### Crystals of three elements: mean nearest-neighbour distance and effective hole mass

Below are the mean nearest-neighbour distance and effective hole mass of 10 crystals of three elements. The calculations used PBEsol as implemented in VASP 6.6.1.

| crystal | mean nearest-neighbour distance (Å) | hole mass (mₑ) |
|---|---|---|
| Al2Ga3As5 (Imm2) | 2.45 | 0.14 |
| Al3GaP4 (Amm2) | 2.36 | 0.30 |
| MgHgS2 (P-4m2) | 2.47 | 0.34 |
| Mg2TeS (P4/mmm) | 2.78 | 0.35 |
| NaInTe2 (I4/mcm) | 2.99 | 0.46 |
| CaZn5O6 (R3) | 1.99 | 0.61 |
| GdGa3O6 (Cm) | 1.90 | 1.47 |
| KTaO3 (Pnma) | 2.07 | 1.53 |
| Hf3TiO8 (Pmm2) | 1.99 | 1.56 |
| MgSe2O5 (C2/c) | 1.76 | 1.91 |

Of all entries, NaInTe2 has the largest mean nearest-neighbour distance (2.99 Å) and MgSe2O5 the smallest mean nearest-neighbour distance (1.76 Å). Crystals with a larger effective hole mass mostly have a smaller mean nearest-neighbour distance. NaInTe2 and Al2Ga3As5 go against this tendency. NaInTe2 has the larger effective hole mass (0.46 mₑ against 0.14 mₑ), yet its mean nearest-neighbour distance is larger: 2.99 Å against 2.45 Å. The same happens with Mg2TeS and Al3GaP4: Mg2TeS has the larger effective hole mass, 0.35 mₑ versus 0.30 mₑ, while its mean nearest-neighbour distance, 2.78 Å, is larger than that of Al3GaP4, 2.36 Å.